# Calculated layer spacing and energy above the bulk of sheets that contain chlorine

We calculated the layer spacing and energy above the bulk of 15 sheets that contain chlorine. The method was MACE-MPA-0+D3(BJ), and the program was MACE.

| crystal | form | layer spacing (Å) | energy above the bulk (J/m²) |
|---|---|---|---|
| CdBiClO2 | 2 layers | 5.920 | 0.93 |
| HfNCl | 2 layers | 9.204 | 0.38 |
| Zn2GeP2Cl2 | 2 layers | 5.390 | 0.37 |
| ZrHfN2Cl2 | 2 layers | 9.263 | 0.33 |
| Ti2BrN2Cl | 2 layers | 8.089 | 0.33 |
| ZrTiP2Cl2 | 2 layers | 6.113 | 0.33 |
| Bi2BrClO2 | 2 layers | 7.659 | 0.33 |
| ZrTiN2Cl2 | 2 layers | 8.082 | 0.30 |
| BeCl2 | 3 layers | 6.066 | 0.24 |
| CdCl2 | 5 layers | 5.796 | 0.21 |
| LiBiBr2Cl2 | 2 layers | 4.985 | 0.20 |
| CuCl2 | 4 layers | 5.754 | 0.20 |
| HfCdCl6 | 3 layers | 5.918 | 0.20 |
| TiZnCl2O2 | 2 layers | 8.318 | 0.19 |
| YCl3 | 2 layers | 6.104 | 0.15 |

Of all crystals here, ZrHfN2Cl2 has the largest layer spacing. Its value is 9.263 Å. The smallest layer spacing belongs to LiBiBr2Cl2, with 4.985 Å. The layer spacing does not follow the energy above the bulk in any clear way here. The layer spacing averages 8.660 Å over the 4 crystals that contain nitrogen. Over the other crystals it averages 6.184 Å.